# Calculated band gaps for crystals of space group Pnma

Below are band gaps for 8 crystals of space group Pnma. They come from calculations with LDA, carried out in GPAW 26.7.0. Before these calculations, all structures were relaxed with PBE. The mean atomic mass is fixed by the formula and is not an output of the calculations.

| crystal | mean atomic mass (u) | band gap (eV) |
|---|---|---|
| BaAl2Si2 | 49 | 0.00 |
| WP | 107 | 0.00 |
| BiF3 | 66 | 4.42 |
| HfSO5 | 42 | 3.90 |
| NiSi | 43 | 0.00 |
| CsSrBr3 | 92 | 4.11 |
| TiCoSi | 45 | 0.00 |
| BaSi2 | 64 | 0.71 |

The mean band gap is 0.18 eV for the 4 crystals that contain silicon and 3.11 eV for the rest. Band gap and mean atomic mass do not appear to be connected in any clear way here.